The following maximum atomic spin moment and gap between filled and empty levels values were obtained from VASP 6.6.1 calculations with HSE06. The set comprised 6 point defects in crystals that contain manganese. The structures were not relaxed in these runs. They had been relaxed earlier with r2SCAN.

```
crystal,crystal structure,defect,max. spin moment of an atom (μB),gap between filled and empty levels (eV)
MnCN2,R-3m,"As-doped, cell of 32 atoms",4.547,2.536
Na14Mn2O9,P-3,"Na vacancy (site 1 of 3), cell of 24 atoms",4.441,1.872
Rb2MnCl6,Fm-3m,"I-doped, cell of 36 atoms",3.445,1.270
MgMnTeO6,P312,"Te interstitial, cell of 28 atoms",2.781,0.549
MnCO3,R-3c,"C vacancy, cell of 39 atoms",4.605,0.000
Mn3WO6,R-3,"Ta-doped, cell of 40 atoms",4.522,0.000
```

Across these crystals, the gap between filled and empty levels gave no useful indication of the maximum atomic spin moment. The upper end of the maximum atomic spin moment range was 4.605 μB, for the C vacancy in MnCO3. The lower end was 2.781 μB, for the Te interstitial in MgMnTeO6.